### Lattice parameter c and volume per atom computed for crystals of space group C2 that contain tin

The lattice parameter c and volume per atom given below for 9 crystals of space group C2 that contain tin come from calculations with r2SCAN in GPAW.

```
crystal         c (Å)  volume per atom (Å³)
Si5SnC6        6.3247                11.184
Si2SnO6        5.6603                14.013
Si2GeSnO8      7.1837                15.030
Zn2Cu4GeSnSe8  8.0005                22.479
Ge7Sn5         7.5335                24.991
Hg2GeSnAs2P2   5.9180                25.478
SiGeSn2Se4S4   8.3301                27.902
TiGeSn2Se4S4   8.2142                28.477
ZrGeSn2Se4S4   8.4508                29.851
```

Of all the crystals listed, ZrGeSn2Se4S4 has the largest lattice parameter c (8.4508 Å) and Si2SnO6 the smallest (5.6603 Å). The lattice parameter c and the volume per atom broadly rise together: a larger lattice parameter c usually comes with a larger volume per atom. Si2GeSnO8 and Hg2GeSnAs2P2 go against this tendency: with a lattice parameter c of 7.1837 Å, Si2GeSnO8 exceeds Hg2GeSnAs2P2 (5.9180 Å) in this respect, yet its volume per atom, 15.030 Å³, is smaller than that of Hg2GeSnAs2P2, 25.478 Å³. The mean lattice parameter c is 8.2489 Å among the 4 crystals that contain selenium and 6.5240 Å among those that do not.